## Crystals of space group P4/nmm that contain palladium: lattice parameter a, density and formation energy

This table contains 6 crystals of space group P4/nmm that contain palladium. Their lattice parameter a, density and formation energy were computed with HSE06 in the unnamed code. The mean atomic mass listed in the table is obtained from the formula alone.

| crystal | a (Å) | density (g/cm³) | mean atomic mass (u) | formation energy (eV/atom) |
|---|---|---|---|---|
| TaPd | 3.277 | 14.591 | 143.69 | -0.503 |
| NiPdGe | 3.591 | 9.829 | 79.25 | -0.576 |
| Ti2Pd | 3.146 | 6.881 | 67.38 | -0.367 |
| NbPd | 3.294 | 10.096 | 99.66 | -0.395 |
| V2Pd | 2.956 | 8.446 | 69.43 | -0.261 |
| Nb2Pd | 3.290 | 9.600 | 97.41 | -0.300 |

The lattice parameter a ranges from 2.956 Å for V2Pd to 3.591 Å for NiPdGe. A general tendency is observed for the lattice parameter a to fall as the formation energy rises. One departure is seen for NbPd, whose formation energy of -0.395 eV/atom is higher than the -0.503 eV/atom of TaPd, while its lattice parameter a of 3.294 Å is larger than the 3.277 Å of TaPd.